# Effective electron mass, mean nearest-neighbour distance and minimum direct gap computed for crystals of three elements

For 12 crystals of three elements, the effective electron mass, mean nearest-neighbour distance and minimum direct gap given below were obtained from PBEsol calculations performed with VASP.

```
crystal           structure  electron mass (mₑ)  mean nearest-neighbour distance (Å)  minimum direct gap (eV)
WMoO6                P42_12                0.20                                1.819                     0.46
SnSiO4             P2_12_12                0.27                                1.829                     2.48
SrGe6N8                Imm2                0.89                                1.883                     3.20
YTaO4                Pmn2_1                0.97                                1.941                     4.52
NaAlO2             P6_3/mmc                0.35                                1.977                     1.78
Mg3ZnO4                  Cm                0.31                                2.009                     2.35
Ta4Ag2O11              R-3c                0.47                                2.049                     2.29
Y2In3N5                R-3m                0.15                                2.364                     1.31
Li3AgCl4               R-3m                0.56                                2.567                     3.35
Y2TeSe2               I-4m2                0.22                                2.785                     0.62
CsGeCl3    cubic perovskite                0.13                                2.821                     0.59
NaBiSe2                R-3m                0.16                                2.958                     1.22
```

The minimum direct gap ranges from 0.46 eV for WMoO6 to 4.52 eV for YTaO4. For most of the crystals, a larger minimum direct gap goes together with a larger effective electron mass. One departure from the trend involves SnSiO4 and NaAlO2: SnSiO4 has the larger minimum direct gap of the two (2.48 eV versus 1.78 eV) but the smaller effective electron mass (0.27 mₑ versus 0.35 mₑ).